The table below lists the distance to the site's neighbours, change in volume per atom and substitution energy of 14 mercury-doped crystals, all calculated with MACE-MPA-0 in MACE.

```
crystal      crystal structure                                                                defect  mean distance to neighbours (Å)  change in volume (%)  substitution energy (eV)
ScTlS2                P6_3/mmc    Hg-doped, +1% biaxial strain in the (0001) plane, cell of 32 atoms                           2.7194                 0.536                      5.46
InTlTe2                 I4/mcm                                            Hg-doped, cell of 32 atoms                           3.6629                 0.671                      0.85
Na2Be2O3                P2_1/c                                            Hg-doped, cell of 28 atoms                           2.4350                 3.161                      4.29
Ga2SbAs                    R3m                                            Hg-doped, cell of 28 atoms                           2.7249                 1.229                      0.70
AlCuGeSe4                  I-4                                            Hg-doped, cell of 35 atoms                           2.6775                 1.275                      2.03
BeAuSb                  P6_3mc                                            Hg-doped, cell of 24 atoms                           2.7525                 0.860                      0.91
La2AlGaO6                  R-3                                            Hg-doped, cell of 40 atoms                           2.2540                 4.134                      5.88
Al2Ga2SiO8                  Cm                                            Hg-doped, cell of 26 atoms                           2.3086                11.224                      8.61
Ag2BiO3                     Pc                                            Hg-doped, cell of 24 atoms                           2.0788                 1.650                     -0.35
Al2AsP                     R3m  Hg-doped, +4.5% biaxial strain in the (0001) plane, cell of 28 atoms                           2.6730                 1.139                      1.29
BP                 zinc blende                                            Hg-doped, cell of 54 atoms                           2.3412                 2.555                      3.92
AlGa3In2As6               P3m1                                            Hg-doped, cell of 48 atoms                           2.6574                 1.335                      1.40
Al4As3P                   Amm2                                            Hg-doped, cell of 64 atoms                           2.6290                 1.013                      1.68
GaIn2SbAs2                P3m1                                            Hg-doped, cell of 36 atoms                           2.7718                 0.614                      0.42
```

On the whole, the distance to the site's neighbours is smaller where the change in volume per atom is larger, although the trend is not strict. An example of an exception is provided by Hg-doped AlCuGeSe4 and Hg-doped Al4As3P. The change in volume per atom is larger for Hg-doped AlCuGeSe4 (1.275 %) than for Hg-doped Al4As3P (1.013 %), but the distance to the site's neighbours is larger for Hg-doped AlCuGeSe4, at 2.6775 Å against 2.6290 Å.

Averaged over the 4 crystals that contain oxygen, the change in volume per atom is 5.042 %, while the remaining crystals average 1.123 %. In terms of change in volume per atom, the table spans from Hg-doped ScTlS2, at 0.536 %, up to Hg-doped Al2Ga2SiO8, at 11.224 %.

These energies describe neutral defects and are referred to the pure elements as the source and sink of atoms.